Densities of states near the Fermi level of crystals of space group P-6m2

I calculated the densities of states near the Fermi level of 15 crystals of space group P-6m2 with PBE, using VASP 6.6.1, and collected the results in the table below. The structures used here had already been relaxed with PBEsol. The mean atomic mass is not a result of the calculations. It follows directly from each formula.

| crystal | DOS within 0.2 eV of the Fermi level (states/eV per atom) | mean atomic mass (u) |
|---|---|---|
| ScTi6Nb | 1.12 | 53.1 |
| RhMo3 | 1.00 | 97.7 |
| TaNbCo6 | 0.95 | 78.4 |
| Co2AsI | 0.81 | 79.9 |
| Pd2IrRuGe2 | 0.73 | 108.6 |
| CoNiPd2Ge2 | 0.59 | 79.3 |
| NiPd2IrGe2 | 0.49 | 101.5 |
| Pt4SiGe | 0.46 | 146.8 |
| Ag2AuSn | 0.42 | 132.9 |
| WMo3N4 | 0.35 | 66.0 |
| ScTaInC | 0.34 | 88.2 |
| ZrHfN2 | 0.26 | 74.4 |
| Na6CS | 0.23 | 22.8 |
| Lu2AlAs3 | 0.18 | 100.3 |
| Li6SeC | 0.11 | 16.6 |

In this table ScTi6Nb reaches the highest density of states near the Fermi level, 1.12 states/eV per atom, while Li6SeC has the lowest density of states near the Fermi level, 0.11 states/eV per atom. The density of states near the Fermi level and the mean atomic mass appear unrelated in this set of crystals. The mean density of states near the Fermi level comes to 0.23 states/eV per atom over the 3 crystals that contain carbon, and to 0.61 states/eV per atom over all others.